**Crystals that contain tin, with calculated maximum zone-centre phonon frequency without LO shift and basal-plane Drude plasma energy**

Calculations with PBEsol in the unnamed code gave the maximum zone-centre phonon frequency without LO shift and basal-plane Drude plasma energy of 7 crystals that contain tin, which are collected in the table.

```
crystal   structure  max. phonon at Γ, no LO shift (cm⁻¹)  basal-plane Drude plasma energy (eV)
CaSn2Sb2      P-3m1                                120.76                                 3.795
BaCuSn3        I4mm                                178.50                                 5.443
RhSn      NiAs type                                209.07                                 6.902
AgAuSn2       P-3m1                                174.94                                 7.690
InCuSn2       P-6m2                                167.32                                 8.272
Cu2AgSn       P-6m2                                271.59                                 8.274
InCuSn2      P4/mmm                                135.92                                 9.165
```

Within this set, the maximum zone-centre phonon frequency without LO shift gives no clear indication of the basal-plane Drude plasma energy. The highest maximum zone-centre phonon frequency without LO shift in the table is that of Cu2AgSn, at 271.59 cm⁻¹, and the lowest is that of CaSn2Sb2, at 120.76 cm⁻¹.